### Computed densities of states near the Fermi level of crystals that contain tantalum

We calculate the densities of states near the Fermi level of 16 crystals that contain tantalum with PBE in VASP and collect the values in the table below. A relaxation with LDA provides the crystal structures used here. The mean atomic mass is not a result of the calculations but follows from the formula.

| crystal | DOS within 0.2 eV of the Fermi level (states/eV per atom) | mean atomic mass (u) |
|---|---|---|
| Ta3Nb2 (C2/m) | 1.31 | 145.73 |
| TaNbRu6 (P4/mmm) | 1.10 | 110.03 |
| TaRuO4 (Cmmm) | 0.62 | 57.67 |
| Ti3TaSi4 (Pmmm) | 0.56 | 54.61 |
| ZrTaSiGe (Pmm2) | 0.45 | 93.22 |
| Ta2VC3 (Immm) | 0.42 | 74.81 |
| TiTaAl4 (Amm2) | 0.40 | 56.12 |
| TaO2 (rutile) | 0.39 | 70.98 |
| TaW3 (Fm-3m) | 0.38 | 183.12 |
| Ta2Nb4C3 (C2/m) | 0.36 | 85.51 |
| Ta2Nb4C3 (Cm) | 0.35 | 85.51 |
| TiTaNbC3 (I4mm) | 0.32 | 59.63 |
| HfTaNbC3 (I4mm) | 0.30 | 81.40 |
| TaMoSi3Ge (P4mm) | 0.23 | 72.30 |
| Ba2TiTaO6 (P4/mmm) | 0.22 | 59.95 |
| TaWCN (Pmn2_1) | 0.09 | 97.70 |

The density of states near the Fermi level peaks at 1.31 states/eV per atom for Ta3Nb2 and bottoms out at 0.09 states/eV per atom for TaWCN. Knowing the density of states near the Fermi level tells us little about the mean atomic mass here.